**Crystals of three elements compared by Poisson's ratio and elastic constant C33**

The table lists the Poisson's ratio and elastic constant C33 of 6 crystals of three elements, calculated with SevenNet-l3i5 in SevenNet 0.13.0.

| crystal | Poisson's ratio | C33 (GPa) |
|---|---|---|
| Mg5TeS4 (I4/m) | 0.260 | 109.6 |
| Zn6TeS5 (P3m1) | 0.346 | 115.3 |
| AlIn4P5 (R3m) | 0.254 | 120.5 |
| Ga2Cd4O7 (P6_3/mmc) | 0.451 | 236.1 |
| Ti2SiN (R3m) | 0.299 | 295.5 |
| Fe3Co2Ni (P-3m1) | 0.255 | 266.6 |

Ga2Cd4O7 has the highest Poisson's ratio in the table (0.451) and AlIn4P5 the lowest (0.254). The Poisson's ratio and the elastic constant C33 appear unrelated for these crystals. Mg5TeS4 (0.260) and Fe3Co2Ni (0.255) are close in Poisson's ratio. Their elastic constants C33, 109.6 GPa and 266.6 GPa, are not.